Calculations with LAK in VASP 6.6.1 provided the minimum direct gaps of the 11 crystals that contain sulfur collected in the following table. Prior to these calculations, the structures were relaxed with r2SCAN+D3(BJ). The mean atomic mass follows from the formula of each compound and is included for reference, not as a calculated result.

```
crystal,structure,mean atomic mass (u),minimum direct gap (eV)
Mo2SeS3,Imm2,61.18,1.3
Hf2SeS3,Imm2,88.69,0.7
Mo4Se7S,R3m,80.72,1.6
Zr3HfS8,C2/m,59.05,1.4
PtSeS,P3m1,102.04,0.9
W2Mo2SeS7,Pm,71.91,1.6
PtS2,CdI2 type,86.40,1.3
Hf4SeS7,P3m1,84.78,1.9
GeSeS,P3m1,61.22,1.3
W2SeS3,Imm2,90.47,1.4
TiS2,CdI2 type,37.33,0.8
```

The values of the minimum direct gap span the interval between 0.7 eV, found for Hf2SeS3, and 1.9 eV, found for Hf4SeS7. The mean atomic mass does not follow the minimum direct gap in any recognizable way across the crystals listed.